## On the Poisson's ratio, maximum zone-centre phonon frequency without LO shift and density of crystals of four elements

Calculations with SevenNet-0 in SevenNet were made for 12 crystals of four elements, and the Poisson's ratio, maximum zone-centre phonon frequency without LO shift and density obtained from them are listed below.

```
crystal     structure  Poisson's ratio  max. phonon at Γ, no LO shift (cm⁻¹)  density (g/cm³)
Zn3AlAg3Sn         Pm             0.42                                   269             7.57
Cu2SnPbTe4        I-4             0.41                                   171             5.97
NbCrMoN3         Imm2             0.41                                   549             7.63
MnCdSeS            Cm             0.39                                   268             4.44
La2AlGaO6        C2/m             0.36                                   693             6.70
VMo2Si5Ge          Cm             0.35                                   339             6.14
NaSn2HO5           Cm             0.31                                  3619             4.59
BaHfAl2O6      P4/mmm             0.30                                   945             7.18
Zn2SiGeN4          Pc             0.28                                   816             5.36
SrTi2PbO6       Fm-3m             0.27                                   784             6.52
SiGe2SnO8        Cmmm             0.26                                   809             5.82
BaSr2Hf3O9      P-3m1             0.26                                   795             7.62
```

The mean Poisson's ratio was 0.29 for the 6 crystals that contain oxygen and 0.38 for the others. The maximum zone-centre phonon frequency without LO shift and the Poisson's ratio largely ran against each other: a higher maximum zone-centre phonon frequency without LO shift usually came with a lower Poisson's ratio. An exception was found in NaSn2HO5 and BaSr2Hf3O9. Although the maximum zone-centre phonon frequency without LO shift was higher for NaSn2HO5 (3619 cm⁻¹) than for BaSr2Hf3O9 (795 cm⁻¹), the Poisson's ratio of NaSn2HO5 was higher: 0.31 against 0.26.